# Summary of band gap and effective hole mass across crystals of three elements

Calculated band gap and effective hole mass for 9 crystals of three elements are tabulated here. Method: RPBE+D3, program: GPAW.

| crystal | structure | band gap (eV) | hole mass (mₑ) |
|---|---|---|---|
| Li3PS4 | I-42m | 2.9 | 1.303 |
| Sb2Te2S | R3m | 0.6 | 0.218 |
| Cd4TeS3 | P-43m | 0.9 | 0.260 |
| Cd4Te3S | P-43m | 0.7 | 0.183 |
| SnPbP2 | P3m1 | 0.7 | 0.480 |
| SiSnC2 | P3m1 | 1.7 | 0.497 |
| CaZn2P2 | P-3m1 | 1.0 | 0.232 |
| Cd2TeS | P-4m2 | 0.6 | 0.206 |
| GaAlP2 | P-4m2 | 1.7 | 0.290 |

Of all entries, Li3PS4 has the largest effective hole mass at 1.303 mₑ, while Cd4Te3S has the smallest at 0.183 mₑ. Crystals with a larger band gap mostly have a larger effective hole mass. CaZn2P2 and SnPbP2 run against this: CaZn2P2 has the larger band gap (1.0 eV against 0.7 eV), yet its effective hole mass is smaller, 0.232 mₑ against 0.480 mₑ. Averaged over the 4 crystals that contain tellurium, the effective hole mass is 0.217 mₑ, against 0.560 mₑ for the remaining ones. As is usual for RPBE+D3, the calculated band gaps tend to fall short of measured ones.